Computed minimum direct gap, formation energy and mean nearest-neighbour distance across crystals of three elements

The following table gathers 10 crystals of three elements, together with their minimum direct gap, formation energy and mean nearest-neighbour distance as calculated at the PBEsol level in CP2K.

| crystal | structure | minimum direct gap (eV) | formation energy (eV/atom) | mean nearest-neighbour distance (Å) |
|---|---|---|---|---|
| GeSnC6 | P-42m | 0.8 | 1.284 | 1.7687 |
| SrAs2C | R-3m | 0.6 | 0.309 | 2.1239 |
| Zn5Te4Se | R3m | 0.6 | -0.427 | 2.5913 |
| Pb5Te3Se2 | R-3m | 0.4 | -0.449 | 3.1808 |
| TiPtSn | half-Heusler | 1.5 | -0.788 | 2.6857 |
| LiAlO2 | P4_12_12 | 4.5 | -2.743 | 1.8142 |
| ZrSiO4 | F-43m | 5.0 | -2.992 | 1.6859 |
| Sr2Nb2O7 | Cmc2_1 | 2.8 | -3.000 | 2.0192 |
| Sr4Hf3O10 | I4/mmm | 4.0 | -3.439 | 2.1859 |
| ZrHfO4 | I4_1/a | 4.3 | -3.606 | 2.0518 |

The formation energy ranges from -3.606 eV/atom for ZrHfO4 up to 1.284 eV/atom for GeSnC6. There is a general tendency in the table for the minimum direct gap to decrease as the formation energy increases. You can see an exception in GeSnC6 and Pb5Te3Se2: GeSnC6 has the higher formation energy of the two, 1.284 eV/atom compared with -0.449 eV/atom, and still its minimum direct gap (0.8 eV) is larger than that of Pb5Te3Se2 (0.4 eV). Compare also LiAlO2 with Sr2Nb2O7. Although LiAlO2 has the higher formation energy, -2.743 eV/atom as opposed to -3.000 eV/atom, the minimum direct gap of LiAlO2 is larger: 4.5 eV against 2.8 eV for Sr2Nb2O7.